Density and volume per atom of crystals of space group C222

Calculations with PET-OMat-S in UPET give the density and volume per atom of the 11 crystals of space group C222 listed in the table below. One column stands apart: the mean atomic mass is fixed by the formula and is not a result of the calculations.

```json
[
  {"crystal": "AlIn2Sb3", "density (g/cm³)": 5.02, "mean atomic mass (u)": 103.65, "volume per atom (Å³)": 34.27},
  {"crystal": "Sc2GeSnSb2Te8", "density (g/cm³)": 5.77, "mean atomic mass (u)": 110.40, "volume per atom (Å³)": 31.78},
  {"crystal": "Al5InSb6", "density (g/cm³)": 4.35, "mean atomic mass (u)": 81.69, "volume per atom (Å³)": 31.18},
  {"crystal": "AgAuSn8", "density (g/cm³)": 7.86, "mean atomic mass (u)": 125.45, "volume per atom (Å³)": 26.50},
  {"crystal": "Cr2MoPb6", "density (g/cm³)": 10.76, "mean atomic mass (u)": 160.35, "volume per atom (Å³)": 24.74},
  {"crystal": "In2SbP", "density (g/cm³)": 6.42, "mean atomic mass (u)": 95.59, "volume per atom (Å³)": 24.73},
  {"crystal": "Zr2WGe6", "density (g/cm³)": 8.55, "mean atomic mass (u)": 89.12, "volume per atom (Å³)": 17.30},
  {"crystal": "Ti2NbAl6", "density (g/cm³)": 3.83, "mean atomic mass (u)": 38.95, "volume per atom (Å³)": 16.89},
  {"crystal": "TiAl8Ni3", "density (g/cm³)": 3.93, "mean atomic mass (u)": 36.65, "volume per atom (Å³)": 15.49},
  {"crystal": "TiTa2NbSi8", "density (g/cm³)": 6.89, "mean atomic mass (u)": 60.61, "volume per atom (Å³)": 14.61},
  {"crystal": "Ti2NiSi3", "density (g/cm³)": 4.77, "mean atomic mass (u)": 39.78, "volume per atom (Å³)": 13.84}
]
```

A larger volume per atom mostly goes together with a higher mean atomic mass in this table, although some crystals depart from this. AlIn2Sb3 is an exception: its volume per atom is larger than that of Cr2MoPb6 (34.27 Å³ against 24.74 Å³), yet its mean atomic mass is lower, 103.65 u against 160.35 u.